**Point defects in crystals that contain selenium compared by gap between filled and empty levels, maximum atomic spin moment and distance to the site's neighbours**

Here are 7 point defects in crystals that contain selenium. Their gap between filled and empty levels, maximum atomic spin moment and distance to the site's neighbours were calculated with PBE in the unnamed plane-wave code.

```
crystal,crystal structure,defect,gap between filled and empty levels (eV),max. spin moment of an atom (μB),mean distance to neighbours (Å)
WMoSe2S2,–,"Bi-doped, sheet, cell of 36 atoms",0.09,0.1,2.91
Bi2Sb2Te2SeS3,–,"25% Si, sheet",0.08,0.1,2.20
Mg4ZnHgSe2S4,Cm,"Bi-doped, cell of 24 atoms",0.08,0.2,2.78
PtSn2Se2S4,–,"P-doped, sheet, cell of 27 atoms",0.33,0.3,2.44
NaLaSeO,R3m,"As-doped, cell of 52 atoms",0.00,0.4,2.95
ZnAlInSe4,I-4,"N-doped, cell of 35 atoms",0.02,0.4,2.00
Na3SbSeS3,R3m,"Mo-doped, cell of 32 atoms",0.00,0.5,2.29
```

The gap between filled and empty levels and the maximum atomic spin moment tend to move in opposite directions: larger gap between filled and empty levels, smaller maximum atomic spin moment. An exception: P-doped PtSn2Se2S4 has a larger gap between filled and empty levels than Bi2Sb2Te2SeS3 with 25% Si (0.33 eV, 0.08 eV), and still its maximum atomic spin moment is larger (0.3 μB, 0.1 μB).